## Table of lattice parameter a, band gap and density for crystals with the cubic perovskite structure

The table lists lattice parameter a, band gap and density for 9 crystals with the cubic perovskite structure, calculated with PBEsol in the unnamed plane-wave code.

```
crystal  a (Å)  band gap (eV)  density (g/cm³)
NaWO3     3.88            0.0              7.3
BaZrSe3   5.20            0.0              5.5
KWO3      3.92            0.0              7.5
BiFeO3    3.80            0.0              9.5
TiSnO3    3.90            1.0              6.0
LiTaO3    3.93            2.3              6.5
CsSrF3    4.74            6.3              4.3
CsMgF3    4.18            6.9              4.9
CsCaF3    4.49            7.1              4.2
```

Replacing one element by its heavier group neighbours, as in CsMgF3 6.9 eV, CsCaF3 7.1 eV, CsSrF3 6.3 eV, moves the band gap in both directions. The band gap and the density tend to move in opposite directions: a larger band gap usually comes with a lower density. An exception appears with LiTaO3 (band gap 2.3 eV, density 6.5 g/cm³) and BaZrSe3 (band gap 0.0 eV, density 5.5 g/cm³): the crystal with the larger band gap, LiTaO3, has the higher density. The 3 crystals that contain fluorine have a mean band gap of 6.8 eV. The others average 0.5 eV.